The data set covers 9 crystals that contain phosphorus. Their densities of states near the Fermi level are computed values, from LDA calculations run in GPAW. The crystal structures had been relaxed beforehand with PBE, not with the method used for these calculations. Unlike the other columns, the mean atomic mass comes straight from the composition and involves no calculation of the crystal.

```
crystal	DOS within 0.2 eV of the Fermi level (states/eV per atom)	mean atomic mass (u)
CaPd2P2 (I4/mmm)	0.38	62.97
LaPd2P2 (I4/mmm)	0.31	82.74
Ta3VP4 (Pmm2)	0.20	89.71
CuSnP2 (I-42d)	0.51	61.05
LaFe2P2 (I4/mmm)	0.74	62.51
In3SbPN (Imm2)	0.25	85.20
Ta2Cu2P3Cl3 (Amm2)	0.47	68.83
Ga5Bi3P2 (Imm2)	0.08	103.75
Ti2P4Te (P-6m2)	0.52	49.60
```

LaFe2P2 has the highest density of states near the Fermi level of all entries, at 0.74 states/eV per atom. At the other end is Ga5Bi3P2, with 0.08 states/eV per atom. Crystals with a higher density of states near the Fermi level generally have a lower mean atomic mass, although the pattern is not without exceptions. One counter-example is LaFe2P2, whose density of states near the Fermi level of 0.74 states/eV per atom is higher than the 0.51 states/eV per atom of CuSnP2. Even so, its mean atomic mass is higher, at 62.51 u compared with 61.05 u.